Density, density of states near the Fermi level and volume per atom in crystals that contain tellurium, calculated values

The table holds 11 crystals that contain tellurium. It lists their density, density of states near the Fermi level and volume per atom. SIESTA was used to compute these with LDA.

```
crystal	density (g/cm³)	DOS within 0.2 eV of the Fermi level (states/eV per atom)	volume per atom (Å³)
Ir2TeSe3 (P3m1)	10.0	0.7	20.8
Ga4Te3S3 (Immm)	5.9	0.4	21.5
MgCd4Te2S3 (I4mm)	6.3	0.1	21.9
TaMoTe2Se2 (P3m1)	8.5	0.5	22.4
RhTe2 (CdI2 type)	8.4	0.6	23.5
ZrTiTe2Se2 (P2/m)	6.2	0.3	24.8
Sn2TeSeS2 (P3m1)	5.7	0.2	24.8
TaMoTe4 (P-6m2)	8.7	0.5	24.9
TiTaTe4 (P-3m1)	8.2	0.6	25.0
InGeBiTe4 (I-4m2)	7.0	0.4	30.7
Sn2Te (Cmcm)	5.8	0.2	34.7
```

Of all crystals here, Ir2TeSe3 has the highest density of states near the Fermi level. Its value is 0.7 states/eV per atom. The lowest density of states near the Fermi level is that of MgCd4Te2S3, at 0.1 states/eV per atom. The density of states near the Fermi level mostly grows with the density. A few crystals may break this pattern. An exception: MgCd4Te2S3 has a density of 6.3 g/cm³, above the 5.9 g/cm³ of Ga4Te3S3. Its density of states near the Fermi level, 0.1 states/eV per atom, is lower than the 0.4 states/eV per atom of Ga4Te3S3. The 3 crystals that contain sulfur have a mean density of states near the Fermi level of 0.2 states/eV per atom. The remaining crystals average 0.5 states/eV per atom.